What follows are calculated band gap and formation energy for 8 crystals of space group C2/m that contain oxygen. I did the calculations in CP2K at the PBE level. The mean atomic mass I list is simply worked out from the formula of each crystal.

```
crystal,band gap (eV),mean atomic mass (u),formation energy (eV/atom)
Li5In3O4,0.0,37,-1.15
La2V2O9,0.0,40,-2.42
YGaO3,3.1,41,-2.56
La2Nb2O9,0.0,47,-2.69
La2Ta2O9,0.0,60,-2.86
Sc4GeO8,3.2,29,-3.01
ZrO2,4.4,41,-3.37
ZrHf4O10,3.7,64,-3.51
```

I see a general trend: a larger band gap usually comes with a lower formation energy. Compare YGaO3 with La2Ta2O9. The band gap of YGaO3 is 3.1 eV, that of La2Ta2O9 0.0 eV, but the formation energy of YGaO3, -2.56 eV/atom, is higher than that of La2Ta2O9, -2.86 eV/atom.